# Hydrogen interstitials: maximum shift of a host atom and defect formation energy

Recorded below are the maximum shift of a host atom and defect formation energy of 11 hydrogen interstitials. Every value was calculated with PBE using Quantum ESPRESSO.

| crystal | crystal structure | defect | max. shift of a host atom (Å) | defect formation energy (eV) |
|---|---|---|---|---|
| NbRu3 | Cu3Au type | H interstitial, cell of 33 atoms | 0.035 | -0.2 |
| Ti | hcp | H interstitial, cell of 37 atoms | 0.041 | -0.4 |
| Au | bcc | H interstitial, cell of 33 atoms | 0.079 | 0.9 |
| FeS2 | Pnnm | H interstitial, cell of 25 atoms | 0.089 | 1.9 |
| ScN | rock salt | H interstitial, cell of 33 atoms | 0.128 | 0.9 |
| CoMoSi | half-Heusler | H interstitial, cell of 25 atoms | 0.161 | 0.8 |
| Si3N4 | P31c | H interstitial, cell of 29 atoms | 0.250 | 3.9 |
| Mg3ZnO4 | Pm-3m | H interstitial, cell of 33 atoms | 0.308 | 3.2 |
| Al5GaN6 | Cm | H interstitial, cell of 37 atoms | 0.500 | 3.2 |
| Cs2LiInBr6 | Fm-3m | H interstitial, cell of 31 atoms | 0.578 | 1.2 |
| BaSrTi2O6 | P4/mmm | H interstitial, cell of 31 atoms | 0.680 | 2.6 |

The largest maximum shift of a host atom belongs to the H interstitial in BaSrTi2O6 (0.680 Å) and the smallest to the H interstitial in NbRu3 (0.035 Å). On the whole, the maximum shift of a host atom is larger where the defect formation energy is higher. The tendency fails for the H interstitial in Si3N4 relative to the H interstitial in Cs2LiInBr6: the defect formation energy is higher for the H interstitial in Si3N4 (3.9 eV, as against 1.2 eV), whereas the maximum shift of a host atom is smaller (0.250 Å, as against 0.578 Å). A further exception is the H interstitial in FeS2: its defect formation energy of 1.9 eV is higher than the 0.8 eV of the H interstitial in CoMoSi, yet its maximum shift of a host atom of 0.089 Å is smaller than the 0.161 Å of the H interstitial in CoMoSi.